# Results for crystals that contain gallium: Debye temperature, estimated Vickers hardness and longitudinal speed of sound

We calculated the Debye temperature, estimated Vickers hardness and longitudinal speed of sound of 10 crystals that contain gallium with GFN1-xTB, using tblite 0.8.0, and collected the results in this table. The mean atomic mass isn't a calculated result. It follows directly from the formula. These calculations don't settle whether all of the crystals can be made, and some have so far appeared only on paper.

| crystal | structure | elastic Debye temperature (K) | estimated Vickers hardness (GPa) | mean atomic mass (u) | longitudinal speed of sound (km/s) |
|---|---|---|---|---|---|
| AlGa5As6 | P3m1 | 270.3 | 4.01 | 68.8 | 4.1 |
| GaInAsP | Pmm2 | 260.8 | 3.82 | 72.6 | 4.5 |
| Ga3InAsN3 | P3m1 | 308.1 | 4.64 | 55.1 | 4.6 |
| Ga4SbAsP2 | Amm2 | 297.8 | 4.68 | 67.2 | 4.8 |
| Al4Ga2SbAs4P | C222 | 299.0 | 4.15 | 58.3 | 4.9 |
| Al3Ga2As4P | Imm2 | 322.9 | 4.63 | 55.1 | 5.1 |
| Al4Ga2As5P | Cm | 324.9 | 4.64 | 54.4 | 5.1 |
| AlGa2In3P6 | P31m | 323.7 | 4.78 | 58.1 | 5.3 |
| Al3Ga3AsP5 | Cm | 385.8 | 5.26 | 43.3 | 5.8 |
| Al2Ga2InP5 | Imm2 | 377.0 | 5.29 | 46.3 | 5.9 |

In most cases, the crystals with a higher Debye temperature show a lower mean atomic mass. AlGa2In3P6 and Ga3InAsN3 go against the trend. With 323.7 K against 308.1 K, AlGa2In3P6 has the higher Debye temperature, yet its mean atomic mass of 58.1 u is higher than the 55.1 u of Ga3InAsN3. The mean Debye temperature is 329.1 K across the 7 crystals that contain aluminium, compared with 288.9 K across the others.